## Point defects in crystals that contain oxygen: maximum atomic spin moment and gap between filled and empty levels

The following table gives the maximum atomic spin moment and gap between filled and empty levels for 15 point defects in crystals that contain oxygen. Every entry is the result of an LDA calculation performed with GPAW. Before these calculations, I relaxed the structures with a different method, PBEsol.

```
crystal	crystal structure	defect	max. spin moment of an atom (μB)	gap between filled and empty levels (eV)
ScAlBi2O6	R3	25% Cd	0.12	0.000
Si2CO6	C2	25% B	0.12	0.000
SiO2	P1	12.5% Bi	0.19	0.377
AlPO4	I-4	Pb-doped, −1% biaxial strain in the (001) plane, cell of 48 atoms	0.20	0.247
La5LuO9	Cm	5.56% N	0.25	0.154
AlGaO3	R3c	Ga vacancy, cell of 39 atoms	0.27	0.000
LaNbO4	I4_1/a	La vacancy, cell of 23 atoms	0.27	0.000
Al2O3	C2/m	16.7% N	0.27	0.289
SiGeN2O	Cm	Ge vacancy, cell of 29 atoms	0.40	0.045
LaAlO3	Cmcm	Al vacancy (site 2 of 2), cell of 29 atoms	0.40	0.022
Zr2HfTiO8	Pm	Zr vacancy (site 2 of 2), cell of 23 atoms	0.43	0.000
MgZnO2	P4/mmm	Cu-doped, −1.5% biaxial strain in the (001) plane, cell of 32 atoms	0.54	0.025
YScTa2O8	P2	W-doped, cell of 24 atoms	0.59	0.052
HfTiO4	Pmc2_1	Hf vacancy, cell of 23 atoms	0.60	0.468
Zr2N2O	Immm	25% V, +3% biaxial strain in the (100) plane	0.81	0.000
```

Similar maximum atomic spin moments do not imply similar gaps between filled and empty levels, as W-doped YScTa2O8 and the Hf vacancy in HfTiO4 show: 0.59 μB and 0.60 μB in maximum atomic spin moment, but 0.052 eV and 0.468 eV in gap between filled and empty levels. The maximum atomic spin moment gives little indication of the gap between filled and empty levels here. The two do not appear to be related in any clear way.